For 6 films that contain chromium, the table gives the density of states near the Fermi level and net spin moment per atom as calculated with vdW-DF-cx in SIESTA. A relaxation with PBEsol provides the crystal structures used here.

```
crystal            crystal structure                     film  DOS within 0.2 eV of the Fermi level (states/eV per atom)  net moment per atom (μB)
Nb5Mn3Cr2(010)                     –  11 Å, Cr at the surface                                                      1.088                     0.113
VCrSe2(10-10)                  P-3m1                    6.3 Å                                                      0.804                     0.949
Nb4CrN5(110)                  I4/mmm                    8.6 Å                                                      0.459                     0.265
CrAgTeSe(11-20)                  R3m                    8.6 Å                                                      0.445                     0.750
CrAg2O2(10-10)                     –  10 Å, Ag at the surface                                                      0.296                     0.524
Cr2Ag3AuO4(10-10)                  –  10 Å, Au at the surface                                                      0.289                     0.520
```

We find no clear connection between the net spin moment per atom and the density of states near the Fermi level of these crystals. The net spin moment per atom ranges from 0.113 μB for Nb5Mn3Cr2(010) to 0.949 μB for VCrSe2(10-10).